Here we look at 11 crystals of space group I-4m2. Their minimum direct gaps were calculated with r2SCAN, using VASP, and are collected in the table. These calculations start from structures that had already been relaxed with PBEsol. Unlike the other columns, the mean atomic mass comes straight from the formula and not from the calculations.

| crystal | minimum direct gap (eV) | mean atomic mass (u) |
|---|---|---|
| AlB2PN2 | 1.5 | 17.9 |
| LaNbSi2O8 | 2.8 | 34.7 |
| Al2GaAsP2 | 2.1 | 43.4 |
| Mg3Se2S | 3.5 | 43.8 |
| YAlIn2N4 | 0.7 | 50.2 |
| Be4CdSe5 | 2.8 | 54.3 |
| Zn7Se2S5 | 2.4 | 55.4 |
| Al3Ga4BiAs6 | 0.7 | 72.7 |
| Ga2InSbP2 | 0.5 | 73.0 |
| Ga2InSb2P | 0.3 | 88.1 |
| Cd2HgTe3 | 0.6 | 134.7 |

On the whole, the minimum direct gap decreases as the mean atomic mass increases. A case that runs against it is Be4CdSe5, whose mean atomic mass of 54.3 u exceeds the 17.9 u of AlB2PN2, while its minimum direct gap of 2.8 eV is larger than the value for AlB2PN2, 1.5 eV. Looking down the minimum direct gap column, the largest value belongs to Mg3Se2S (3.5 eV) and the smallest to Ga2InSb2P (0.3 eV). Splitting the table helps: the 3 crystals that contain selenium average 2.9 eV in minimum direct gap, while the others average 1.1 eV. Look at Al2GaAsP2 (mean atomic mass 43.4 u, minimum direct gap 2.1 eV) and Mg3Se2S (mean atomic mass 43.8 u, minimum direct gap 3.5 eV): close in the one, clearly apart in the other.